## Computed Young's modulus, density, longitudinal speed of sound and Poisson's ratio of some crystals that contain phosphorus

For 16 crystals that contain phosphorus, the following table gives the Young's modulus, density, longitudinal speed of sound and Poisson's ratio. All values were calculated with PET-MAD-S 1.6, using UPET.

| crystal | structure | Young's modulus (GPa) | density (g/cm³) | longitudinal speed of sound (km/s) | Poisson's ratio |
|---|---|---|---|---|---|
| Ca12As3PN4 | Pm | 105 | 3.11 | 6.221 | 0.2219 |
| Al6Sb2AsP3 | Pm | 95 | 3.35 | 5.881 | 0.2576 |
| AlInB2P4 | Amm2 | 166 | 3.56 | 7.371 | 0.2329 |
| LiPSe2 | Cc | 37 | 3.71 | 3.348 | 0.2110 |
| Na2SbPN4 | I-4 | 132 | 4.05 | 6.288 | 0.2548 |
| ScGaP2 | R-3m | 74 | 4.08 | 5.798 | 0.3785 |
| Al2In3As2P3 | Cm | 87 | 4.35 | 5.056 | 0.2797 |
| Al3Ga2InP2N4 | Cm | 181 | 4.37 | 7.226 | 0.2743 |
| Ga2BSbP2 | P1 | 150 | 4.85 | 5.881 | 0.2076 |
| In6AsP5 | P3m1 | 75 | 4.86 | 4.570 | 0.3029 |
| Ga4In4As3P5 | P1 | 93 | 4.87 | 4.861 | 0.2673 |
| Ga2In3As2P3 | Cm | 90 | 4.95 | 4.739 | 0.2699 |
| Ga2InSbP2 | Imm2 | 87 | 4.96 | 4.661 | 0.2674 |
| Zn6AsP3 | R-3m | 99 | 5.04 | 5.035 | 0.2824 |
| CdPbAsP | I2_12_12_1 | 56 | 6.23 | 3.599 | 0.3234 |
| LuCuPF | R3m | 139 | 7.91 | 4.752 | 0.2816 |

Crystals with a higher longitudinal speed of sound mostly have a higher Young's modulus as well. An exception is Al6Sb2AsP3: its longitudinal speed of sound is higher than that of LuCuPF (5.881 km/s against 4.752 km/s), yet its Young's modulus is lower (95 GPa against 139 GPa). No crystal in the table exceeds Al3Ga2InP2N4 in Young's modulus, which reaches 181 GPa there, and none falls below LiPSe2, at 37 GPa.